Here are the calculated electron affinity, band gap and ionisation energy for 6 sheets that contain tin, obtained with PBE+D3 in GPAW 26.7.0. The crystal structures had been relaxed with PBE+D3(BJ) before these calculations.

| crystal | form | electron affinity (eV) | band gap (eV) | ionisation energy (eV) |
|---|---|---|---|---|
| SnO | 4 layers | 3.937 | 0.27 | 4.208 |
| SnSe2 | parallel, Se over Sn | 5.242 | 0.51 | 5.756 |
| SnPbO2 | 4 layers | 2.657 | 0.77 | 3.430 |
| GeSnS4 | 3 layers | 5.601 | 0.85 | 6.446 |
| SnS2 | 3 layers | 5.316 | 1.35 | 6.664 |
| Mg2SnBr6 | 2 layers | 3.451 | 2.83 | 6.277 |

Crystals with a larger band gap mostly have a higher ionisation energy as well, though not without exceptions. An exception is SnPbO2: its band gap is larger than that of SnO (0.77 eV against 0.27 eV), yet its ionisation energy is lower (3.430 eV against 4.208 eV). Mg2SnBr6 has the largest band gap in the table (2.83 eV). The smallest band gap belongs to SnO (0.27 eV).